Shear modulus and minimum optical phonon frequency for crystals that contain zirconium

Calculated values of shear modulus and minimum optical phonon frequency are reported here for 10 crystals that contain zirconium. They were obtained with UPET at the PET-OMAD-S level.

\begin{tabular}{lrr}
\hline
crystal & shear modulus (GPa) & min. optical phonon at Γ (cm⁻¹) \\
\hline
ZrMoSiGe (P4/mmm) & 36 & 42.01 \\
ZrCu2N2 (P-3m1) & 75 & 107.38 \\
ZrO2 (fluorite) & 113 & 241.74 \\
Zr3Hf2C5 (R-3m) & 149 & 84.25 \\
ZrPdSn (half-Heusler) & 51 & 172.48 \\
ScZr2C3 (I4/mmm) & 121 & 157.02 \\
ZrHf3N2 (Amm2) & 83 & 30.63 \\
ZrTiSi2Ge2 (C2) & 83 & 110.16 \\
ZrNb3Mo2N6 (P3m1) & 185 & 89.94 \\
ZrWC (Ima2) & 119 & 136.56 \\
\hline
\end{tabular}

The data do not reveal any clear connection between the minimum optical phonon frequency and the shear modulus.

The calculations say nothing about whether all of these crystals can be made. Some of them have so far been described only on paper.